**Worked example: minimum direct gaps of crystals of two elements**

For 11 crystals of two elements, the minimum direct gaps are given in the following table. The values were obtained from calculations with PBEsol+D3(BJ) in VASP. The crystal structures used here had been relaxed beforehand with a different method, r2SCAN+D3(BJ). The column of mean atomic mass was not produced by the calculations. It is simply worked out from the formula.

```
crystal          mean atomic mass (u)  minimum direct gap (eV)
In2Se3 (Cmc2_1)                  93.3                     0.65
In2O3 (Cmc2_1)                   55.5                     0.76
In2S3 (Cmc2_1)                   65.2                     1.28
C5Br4 (P2_1/c)                   42.2                     1.85
C5Cl4 (P2_1/c)                   22.4                     2.12
SnF4 (C2/c)                      38.9                     2.68
C5F4 (P2_1/c)                    15.1                     2.98
H4C5 (P2_1/c)                     7.1                     3.11
GeF4 (C2/c)                      29.7                     5.67
SiF4 (C2/c)                      20.8                     7.93
CF4 (C2/c)                       17.6                     9.56
```

A larger minimum direct gap mostly goes with a lower mean atomic mass in this table, but not in every case. An exception to this tendency is formed by GeF4 and C5F4. The minimum direct gap of GeF4 is larger (5.67 eV against 2.98 eV), yet its mean atomic mass (29.7 u) is higher than that of C5F4 (15.1 u).